## Formation energy, mean nearest-neighbour distance and density across crystals that contain lanthanum

For 12 crystals that contain lanthanum, I ran vdW-DF-C09 calculations in SIESTA and collected the formation energy, mean nearest-neighbour distance and density in the table below. The calculations do not produce the mean atomic mass. It is taken from the formula.

```
crystal                    formation energy (eV/atom)  mean nearest-neighbour distance (Å)  density (g/cm³)  mean atomic mass (u)
LaCu5 (P6/mmm)                                  -0.13                               2.5739            8.343                  76.1
LaAg (CsCl type)                                -0.16                               3.2207            7.967                 123.4
LaAg2 (cubic Laves)                             -0.18                               3.0354            8.805                 118.2
La2Al4Ni3Ag3 (Amm2)                             -0.36                               2.6307            6.890                  73.8
LaHfPt2 (Amm2)                                  -0.97                               2.8526           13.960                 176.9
LaCuSeO (P4/nmm)                                -2.12                               2.4503            6.960                  74.4
LaGaO3 (cubic perovskite)                       -3.02                               2.1033            7.269                  51.3
KLaNb2O6 (I-42m)                                -3.05                               2.1470            5.922                  46.0
Ba3LaTaAl3O12 (Amm2)                            -3.41                               2.0991            6.876                  50.2
Sr3LaTaAl3O12 (Amm2)                            -3.46                               2.0512            6.197                  42.8
LaLuAl2O6 (R3)                                  -3.58                               1.9811            7.305                  46.4
LaYO3 (P2_1/m)                                  -3.75                               2.2820            6.241                  55.2
```

There is a tendency for the formation energy to be higher where the mean nearest-neighbour distance is larger. LaYO3 has a larger mean nearest-neighbour distance than Ba3LaTaAl3O12 (2.2820 Å vs. 2.0991 Å), yet the formation energy of LaYO3 is lower: -3.75 eV/atom vs. -3.41 eV/atom. Of all entries, LaCu5 has the highest formation energy (-0.13 eV/atom), while the formation energy of LaYO3 is lowest (-3.75 eV/atom).